# Table of defect formation energy, density of states near the Fermi level and maximum shift of a host atom for hydrogen interstitials

Calculations with PBE in VASP supply the defect formation energy, density of states near the Fermi level and maximum shift of a host atom of the 12 hydrogen interstitials shown below.

<table>
<tr><th>crystal</th><th>crystal structure</th><th>defect</th><th>defect formation energy (eV)</th><th>DOS within 0.4 eV of the Fermi level (states/eV per atom)</th><th>max. shift of a host atom (Å)</th></tr>
<tr><td>Si2GeC</td><td>P-4m2</td><td>H interstitial, cell of 33 atoms</td><td>0.7</td><td>0.214</td><td>1.393</td></tr>
<tr><td>GaIn2Te3</td><td>P-3m1</td><td>H interstitial, cell of 25 atoms</td><td>0.7</td><td>0.413</td><td>0.741</td></tr>
<tr><td>MgHg2</td><td>I4/mmm</td><td>H interstitial, cell of 28 atoms</td><td>0.8</td><td>0.325</td><td>0.317</td></tr>
<tr><td>RhO2</td><td>P4_2/mnm</td><td>H interstitial, cell of 25 atoms</td><td>-0.6</td><td>0.559</td><td>0.303</td></tr>
<tr><td>WSi2</td><td>I4/mmm</td><td>H interstitial, cell of 28 atoms</td><td>1.6</td><td>0.155</td><td>0.152</td></tr>
<tr><td>CuW</td><td>P4/mmm</td><td>H interstitial, cell of 33 atoms</td><td>0.3</td><td>0.655</td><td>0.088</td></tr>
<tr><td>TiMoN2</td><td>P-3m1</td><td>H interstitial, +0.5% biaxial strain in the (0001) plane, cell of 37 atoms</td><td>1.4</td><td>0.336</td><td>0.085</td></tr>
<tr><td>Hf</td><td>hcp</td><td>H interstitial, cell of 37 atoms</td><td>-0.3</td><td>0.909</td><td>0.076</td></tr>
<tr><td>WSiC2</td><td>P6_3mc</td><td>H interstitial, cell of 33 atoms</td><td>-0.1</td><td>0.387</td><td>0.073</td></tr>
<tr><td>Fe</td><td>I4/mmm</td><td>H interstitial, cell of 33 atoms</td><td>0.2</td><td>1.251</td><td>0.057</td></tr>
<tr><td>Ti</td><td>hcp</td><td>H interstitial, +2.4% biaxial strain in the (0001) plane, cell of 37 atoms</td><td>-0.5</td><td>1.272</td><td>0.048</td></tr>
<tr><td>HfTaN2</td><td>P-6m2</td><td>H interstitial, cell of 37 atoms</td><td>0.4</td><td>0.312</td><td>0.044</td></tr>
</table>

A tendency is apparent: the density of states near the Fermi level is mostly lower in those crystals where the defect formation energy is higher. The tendency does not hold for the H interstitial in Fe and the H interstitial in RhO2. With a defect formation energy of 0.2 eV, the H interstitial in Fe lies above the H interstitial in RhO2 at -0.6 eV, yet the density of states near the Fermi level of the H interstitial in Fe is higher, with 1.251 states/eV per atom against 0.559 states/eV per atom. The highest defect formation energy in the table belongs to the H interstitial in WSi2 (1.6 eV). The lowest is that of the H interstitial in RhO2 (-0.6 eV). All defects considered are neutral. Their energies are given for atoms exchanged with the pure elements.